Below are 7 crystals that contain hafnium with their effective electron mass and minimum direct gap, as calculated in GPAW 26.7.0 with local orbitals with PBE. The structures used here come from an earlier relaxation with PBEsol. The mean atomic mass column is taken from the formula rather than from the calculations.

| crystal | structure | electron mass (mₑ) | mean atomic mass (u) | minimum direct gap (eV) |
|---|---|---|---|---|
| ZrHfSiGeO8 | I-4m2 | 1.47 | 41.54 | 4.9 |
| ZrHfGe2O8 | I-4 | 0.88 | 45.25 | 4.1 |
| HfPbO3 | I4/m | 0.38 | 86.74 | 2.3 |
| HfSiGeSnO8 | I-4m2 | 0.38 | 43.83 | 2.8 |
| HfGeO4 | Cmmm | 0.36 | 52.52 | 1.5 |
| HfGe2SnO8 | I-4 | 0.30 | 47.54 | 2.4 |
| HfGe2N4 | Pm | 0.30 | 54.25 | 1.5 |

On the whole, the minimum direct gap and the mean atomic mass move in opposite directions: a larger minimum direct gap tends to come with a lower mean atomic mass. HfPbO3 and HfGeO4 go the other way. Although the minimum direct gap of HfPbO3 (2.3 eV) is larger than that of HfGeO4 (1.5 eV), the mean atomic mass of HfPbO3 (86.74 u) is higher than that of HfGeO4 (52.52 u).